The table listed the maximum atomic spin moment and maximum gap near the Fermi level of 15 selenium-doped crystals, calculated with PBEsol in the unnamed code.

\begin{tabular}{lrrrr}
\hline
crystal & crystal structure & defect & max. spin moment of an atom (μB) & max. gap near the Fermi level (eV) \\
\hline
NiF2 & rutile & Se-doped, −0.8\% biaxial strain in the (001) plane, cell of 24 atoms & 1.6 & 0.3 \\
GaP & zinc blende & Se-doped, cell of 32 atoms & 0.2 & 0.5 \\
ZnGa2O4 & spinel & Se-doped, cell of 28 atoms & 0.3 & 1.0 \\
Rb3Cr2Cl9 & P6\_3/mmc & Se-doped, cell of 28 atoms & 2.5 & 1.0 \\
Zn2PN3 & Cmc2\_1 & Se-doped, cell of 36 atoms & 0.1 & 1.3 \\
BN & wurtzite & Se-doped, cell of 48 atoms & 0.2 & 1.6 \\
ZnI2 & – & Se-doped, sheet, cell of 36 atoms & 0.4 & 2.0 \\
MgO & rock salt & Se-doped, cell of 54 atoms & 0.7 & 2.1 \\
PbClF & Pmmn & Se-doped, −2\% biaxial strain in the (100) plane, cell of 24 atoms & 0.4 & 2.2 \\
Mg2PN3 & Cmc2\_1 & Se-doped, cell of 36 atoms & 0.1 & 2.4 \\
Ac2BrClO2 & P4mm & Se-doped, cell of 24 atoms & 0.6 & 3.2 \\
K2BrClO6 & R3m & Se-doped, cell of 40 atoms & 0.2 & 3.3 \\
KCl & Immm & Se-doped, −1\% biaxial strain in the (110) plane, cell of 32 atoms & 0.7 & 3.5 \\
KClO3 & P2\_1/m & Se-doped, cell of 40 atoms & 0.2 & 4.5 \\
LiCl & Immm & Se-doped, +1.5\% biaxial strain in the (110) plane, cell of 54 atoms & 0.5 & 4.5 \\
\hline
\end{tabular}

The maximum gap near the Fermi level of a crystal here gave no useful indication of its maximum atomic spin moment.